The table holds 6 point defects in crystals that contain sulfur with their maximum shift of a host atom, outward shift of the neighbours and gap between filled and empty levels, all calculated with PBE+D3(BJ) using SIESTA.

| crystal | crystal structure | defect | max. shift of a host atom (Å) | mean outward shift of neighbours (Å) | gap between filled and empty levels (eV) |
|---|---|---|---|---|---|
| Sn2Se3S | P3m1 | S-on-Sn antisite (next to 6 Se), cell of 24 atoms | 0.1 | -0.1 | 0.392 |
| Cd5HgSeS5 | P3m1 | S vacancy (site 2 of 5), cell of 35 atoms | 1.2 | -0.4 | 0.848 |
| Mg3HgSeS3 | Pm | Hg vacancy, cell of 31 atoms | 0.8 | -0.4 | 1.134 |
| Zn3SeS2 | C222_1 | Se-on-S antisite (site 2 of 2), cell of 24 atoms | 0.1 | 0.1 | 1.944 |
| SbSI | Pnma | Sb vacancy, cell of 23 atoms | 0.3 | 0.0 | 0.000 |
| Ga4Te3S | P3m1 | S-on-Te antisite (site 3 of 3), −2% biaxial strain in the (0001) plane, cell of 32 atoms | 0.1 | -0.1 | 0.504 |

I checked whether the gap between filled and empty levels tracks the maximum shift of a host atom, and in this set it does not in any clear way.